The table lists the volume per atom and density of 7 crystals of three elements, calculated with MACE-MPA-0 in MACE. No calculation is involved in the mean atomic mass, which is determined by the formula.

| crystal | structure | mean atomic mass (u) | volume per atom (Å³) | density (g/cm³) |
|---|---|---|---|---|
| SiGeO4 | R-3m | 27 | 19.172 | 2.378 |
| SiGe3O8 | R-3 | 31 | 8.643 | 5.987 |
| Mg3ZnS4 | P-43m | 33 | 22.436 | 2.466 |
| MnNiO2 | Fd-3m | 36 | 10.679 | 5.661 |
| Ni4Si3Ge | Amm2 | 49 | 11.953 | 6.801 |
| BaCuO2 | Cmcm | 58 | 16.972 | 5.696 |
| KCu4Se3 | P4/mmm | 66 | 20.374 | 5.402 |

The density is mostly lower where the volume per atom is larger, though not in every case. The tendency does not hold for Mg3ZnS4 and SiGeO4. Although Mg3ZnS4 has the larger volume per atom, 22.436 Å³ compared with 19.172 Å³, its density of 2.466 g/cm³ is higher than the 2.378 g/cm³ of SiGeO4. Although the atoms of Mg3ZnS4 take up more room than those of SiGeO4, Mg3ZnS4 has the higher density. Its atoms are heavier on average, 33 u against 27 u, and this accounts for the difference. At 22.436 Å³, the volume per atom of Mg3ZnS4 is the largest in the set. That of SiGe3O8, 8.643 Å³, is the smallest.